Calculations with PET-OMat-S in UPET 0.3.1 provide the mean nearest-neighbour distance and surface energy of the 13 films that contain cadmium compiled below.

```
crystal,crystal structure,film,mean nearest-neighbour distance (Å),surface energy (J/m²)
CdTiO3(10-11),R-3,8.7 Å,1.93,0.902
LiInCdNi(110),F-43m,6.8 Å,2.72,0.841
CdO(110),zinc blende,9.1 Å,2.17,0.718
Li3Cd(110),Fm-3m,9.3 Å,2.84,0.544
CdZnS2(10-10),P6_3mc,10.4 Å,2.37,0.405
SrCd2Sb2(11-20),P-3m1,4.8 Å,2.96,0.370
CdGeP2(11-20),R3m,8.0 Å,2.36,0.341
Cd3SeS2(100),Imm2,10.4 Å,2.55,0.319
Zn2Cd3S5(010),Cm,4.0 Å,2.36,0.279
ZnCd2Hg2S5(100),Imm2,4.1 Å,2.43,0.209
CdTe(11-20),wurtzite,6.9 Å,2.81,0.174
CdHgSeS(11-20),P3m1,4.2 Å,2.52,0.153
Cd5Te4S(11-20),R3m,4.6 Å,2.70,0.146
```

The surface energy shows no systematic dependence on the mean nearest-neighbour distance among these crystals. With 2.96 Å, SrCd2Sb2(11-20) shows the largest mean nearest-neighbour distance of the crystals listed, whereas CdTiO3(10-11) shows the smallest mean nearest-neighbour distance, 1.93 Å.